### A look at the maximum zone-centre phonon frequency without LO shift and formation energy of crystals that contain silver

Using Quantum ESPRESSO 7.5 and PBEsol, I worked out the maximum zone-centre phonon frequency without LO shift and formation energy of 9 crystals that contain silver. The results are gathered in the table.

\begin{tabular}{lrrr}
\hline
crystal & structure & max. phonon at Γ, no LO shift (cm⁻¹) & formation energy (eV/atom) \\
\hline
AgI & rock salt & 67.76 & -0.31 \\
CdAg & CsCl type & 137.84 & -0.08 \\
ZnAgN & half-Heusler & 141.37 & 0.73 \\
MnInAgPd & F-43m & 178.64 & -0.13 \\
Zr2Ag & I4/mmm & 202.93 & -0.13 \\
ScAg2 & I4/mmm & 218.79 & -0.34 \\
LiAgO & half-Heusler & 260.02 & -0.65 \\
AlCd2AgSe4 & I-42m & 343.06 & -0.56 \\
Ag2PtF6 & P-3m1 & 547.36 & -1.16 \\
\hline
\end{tabular}

Crystals with a higher maximum zone-centre phonon frequency without LO shift mostly turn out to have a lower formation energy. ZnAgN and AgI break the pattern. With 141.37 cm⁻¹, ZnAgN has the higher maximum zone-centre phonon frequency without LO shift (against 67.76 cm⁻¹ for AgI), while its formation energy of 0.73 eV/atom is higher than the −0.31 eV/atom of AgI. Of all the crystals in the table, ZnAgN has the highest formation energy, 0.73 eV/atom. The lowest formation energy, −1.16 eV/atom, belongs to Ag2PtF6.